**Effective electron mass, minimum direct gap and effective hole mass of single layers**

Here we collect 13 single layers together with their effective electron mass, minimum direct gap and effective hole mass. Every value was calculated with LDA, using CP2K 2026.2. The atomic positions and cell shapes come from an earlier relaxation with r2SCAN+D3(BJ).

\begin{tabular}{lrrr}
\hline
crystal & electron mass (mₑ) & minimum direct gap (eV) & hole mass (mₑ) \\
\hline
Bi2Te3 & 0.086 & 1.22 & 0.5 \\
Bi3SbTe6 & 0.088 & 1.07 & 0.4 \\
BiSb5Te9 & 0.091 & 0.93 & 0.5 \\
GeBiTe3 & 0.107 & 1.32 & 0.7 \\
Ga2TeSe & 0.148 & 1.17 & 0.2 \\
Ga4Se3S & 0.177 & 2.03 & 2.9 \\
In4TeSeS2 & 0.194 & 1.06 & 0.2 \\
GeP & 0.250 & 1.85 & 1.5 \\
PbI2 & 0.253 & 2.75 & 1.1 \\
GaTe & 0.283 & 1.43 & 0.3 \\
Mo2TeS3 & 0.503 & 1.54 & 2.2 \\
MoTeS & 0.662 & 1.45 & 2.9 \\
ScSiSe3 & 0.663 & 1.31 & 0.3 \\
\hline
\end{tabular}

Of all the crystals in the table, PbI2 has the largest minimum direct gap, 2.75 eV, and BiSb5Te9 the smallest, 0.93 eV. There is a tendency for the minimum direct gap and the effective hole mass to rise together: crystals with a larger minimum direct gap usually have a larger effective hole mass.

One exception: PbI2 has a larger minimum direct gap than MoTeS (2.75 eV against 1.45 eV), while its effective hole mass is smaller (1.1 mₑ against 2.9 mₑ). Although GaTe and MoTeS are nearly equal in minimum direct gap, at 1.43 eV and 1.45 eV, they differ clearly in effective hole mass, at 0.3 mₑ and 2.9 mₑ.